### Crystals of space group P4/mmm that contain cobalt: computed maximum atomic spin moments

Below are the maximum atomic spin moments of 12 crystals of space group P4/mmm that contain cobalt. These were computed, not measured. We used PBE as run in GPAW. The mean atomic mass in the table followed directly from each formula.

```
crystal,max. spin moment of an atom (μB),mean atomic mass (u)
GaFe2Co3,2.809,59.7
AlFe2Co3,2.809,52.6
Sr2CoNiO5,2.312,41.4
SrCoSeO2,2.021,51.5
SrCoTeO2,1.993,61.2
SrCoSO2,1.951,42.1
Ti2Co5NiMo2,1.348,64.1
Ta4Co2WMo,1.089,140.2
TiNbCo6,1.081,61.8
Al4Fe2CoRh,0.681,47.7
CoNiB2,0.585,34.8
Al4CoCu2Rh,0.514,49.6
```

No clear pattern connected maximum atomic spin moment with mean atomic mass among these crystals. Compare Ta4Co2WMo with TiNbCo6. Their maximum atomic spin moment values were close, 1.089 μB and 1.081 μB. Their mean atomic mass values, 140.2 u and 61.8 u, were clearly apart.